The table below collects the transverse speed of sound and mean nearest-neighbour distance of 13 crystals of space group Imm2, all of which were calculated with PET-OMat-S in UPET.

\begin{tabular}{lrr}
\hline
crystal & transverse speed of sound (km/s) & mean nearest-neighbour distance (Å) \\
\hline
TiTa3NbC5 & 3.967 & 2.21 \\
MgZnHg3Te5 & 1.510 & 2.81 \\
Ga2InP3 & 3.085 & 2.41 \\
TiAl2Cu & 3.317 & 2.67 \\
TaVC2 & 3.675 & 2.16 \\
AlGa2P2N & 3.931 & 2.18 \\
B3SbAsP & 4.601 & 2.08 \\
CoNiPtSi6 & 2.591 & 2.35 \\
Zn3TeSeS & 2.298 & 2.48 \\
Hf2TiNb2C2N3 & 3.874 & 2.21 \\
Ga2InSb3 & 2.097 & 2.72 \\
Ga2InAs3 & 2.449 & 2.52 \\
HfCrN2 & 3.565 & 2.13 \\
\hline
\end{tabular}

- The mean nearest-neighbour distance and the transverse speed of sound tend to run in opposite directions here: a larger mean nearest-neighbour distance usually goes together with a lower transverse speed of sound.
- The comparison between TiTa3NbC5 and HfCrN2 does not fit this picture. The mean nearest-neighbour distance of TiTa3NbC5 is 2.21 Å, larger than the 2.13 Å of HfCrN2, but the transverse speed of sound of TiTa3NbC5 is higher, at 3.967 km/s compared with 3.565 km/s.
- The comparison of TiAl2Cu with CoNiPtSi6 gives a further exception. Here the larger mean nearest-neighbour distance belongs to TiAl2Cu (2.67 Å, against 2.35 Å for CoNiPtSi6), while the transverse speed of sound of TiAl2Cu, at 3.317 km/s, is higher than the 2.591 km/s found for CoNiPtSi6.
- The mean transverse speed of sound is 3.872 km/s among the 3 crystals that contain phosphorus and 2.934 km/s among those that do not.